The following table contains calculated values of the elastic constant C11, longitudinal speed of sound and mean nearest-neighbour distance for 19 crystals that contain palladium. The calculations were performed in LAMMPS with MEAM.

```
crystal   structure  C11 (GPa)  longitudinal speed of sound (km/s)  mean nearest-neighbour distance (Å)
Cu4Pd          I4/m      209.1                               4.720                                2.559
Ni3Pd    Cu3Au type      251.8                               5.487                                2.577
FePd           P3m1      276.7                               4.863                                2.599
AlPd8        I4/mmm      277.0                               4.722                                2.669
Pd4Mo          I4/m      280.5                               5.010                                2.749
FePd        WC type      280.8                               4.843                                2.669
NiPd5         P-3m1      285.0                               4.800                                2.679
FePd      NiAs type      286.0                               4.913                                2.667
FePd           R-3m      292.8                               4.863                                2.661
NiPd        WC type      294.2                               5.141                                2.651
V4Pd5        I4/mmm      300.1                               5.357                                2.701
Pd8Mo        I4/mmm      302.8                               4.895                                2.747
Ni2Pd         P-3m1      308.5                               5.343                                2.546
Ni2Pd     CdI2 type      308.6                               5.343                                2.546
Ni2Pd        I4/mmm      309.9                               5.335                                2.542
Ni4Pd          R-3m      320.6                               5.541                                2.509
Co5Pd3        P-6m2      325.9                               5.515                                2.534
Co4Pd        I4/mmm      370.0                               6.134                                2.517
Co3Pd2       I4/mmm      421.5                               6.551                                2.571
```

The longitudinal speed of sound ranges from 4.720 km/s for Cu4Pd to 6.551 km/s for Co3Pd2. The data indicate that longitudinal speed of sound and elastic constant C11 tend to increase together. A higher longitudinal speed of sound is mostly accompanied by a higher elastic constant C11. One exception is Ni3Pd, compared with Pd8Mo. Although the longitudinal speed of sound of Ni3Pd is higher (5.487 km/s against 4.895 km/s), its elastic constant C11 (251.8 GPa) is lower than that of Pd8Mo (302.8 GPa). Separating the 3 crystals that contain cobalt from the rest gives mean longitudinal speeds of sound of 6.067 km/s and 5.074 km/s, respectively.